For 8 sulfur vacancies, the density of states near the Fermi level and maximum shift of a host atom were computed at the PBE+D3(BJ) level in GPAW and are listed here.

| crystal | crystal structure | defect | DOS within 0.4 eV of the Fermi level (states/eV per atom) | max. shift of a host atom (Å) |
|---|---|---|---|---|
| TaW2MoS8 | P-6m2 | S vacancy (site 3 of 4), cell of 35 atoms | 0.19 | 0.029 |
| TaNbW2S8 | Imm2 | S vacancy (site 2 of 4), cell of 23 atoms | 0.25 | 0.289 |
| VMoS4 | P-6m2 | S vacancy (next to 3 Mo), cell of 23 atoms | 0.36 | 0.037 |
| Sn2TeS3 | P3m1 | S vacancy (site 3 of 3), cell of 23 atoms | 0.27 | 0.696 |
| Ta2ReWS8 | Pmm2 | S vacancy (next to 2 Ta and 1 W), cell of 23 atoms | 0.19 | 0.112 |
| NbWMo2S8 | Pmm2 | S vacancy (site 1 of 4), cell of 23 atoms | 0.33 | 0.045 |
| TaW3SeS7 | P3m1 | S vacancy (site 2 of 7), cell of 35 atoms | 0.20 | 0.038 |
| ReMo3S8 | Pmm2 | S vacancy (site 2 of 4), cell of 23 atoms | 0.19 | 0.149 |

We split the table into the 4 crystals that contain tantalum and the rest. Their mean densities of states near the Fermi level were 0.21 states/eV per atom and 0.29 states/eV per atom. The density of states near the Fermi level did not follow the maximum shift of a host atom in any clear way here.